Crystals of space group R3m: volume per atom, density and band gap

Here are the volume per atom, density and band gap for 10 crystals of space group R3m. All values were calculated with r2SCAN, using GPAW.

```
crystal    volume per atom (Å³)  density (g/cm³)  band gap (eV)
NaAgBrCl                 23.536            4.343           2.86
TiVCN                     9.315            5.563           0.00
BiSb6As                  31.106            6.769           0.00
Al2BiSb                  30.739            5.196           0.90
TiNbCN                   10.434            6.636           0.00
TiTaCN                   10.427           10.146           0.00
MgFe4NiO8                10.747            4.794           0.74
TiVWC2                   11.148            9.136           0.00
Si3Ge                    20.820            3.128           0.73
Ca2AuN                   20.252            5.968           0.88
```

The 4 crystals that contain carbon have a mean band gap of 0.00 eV, the others one of 1.02 eV. As a rule, a higher density goes with a smaller band gap in this table, with some exceptions. Al2BiSb and Si3Ge go against this. The density of Al2BiSb is higher (5.196 g/cm³ against 3.128 g/cm³), but its band gap is larger than that of Si3Ge (0.90 eV against 0.73 eV).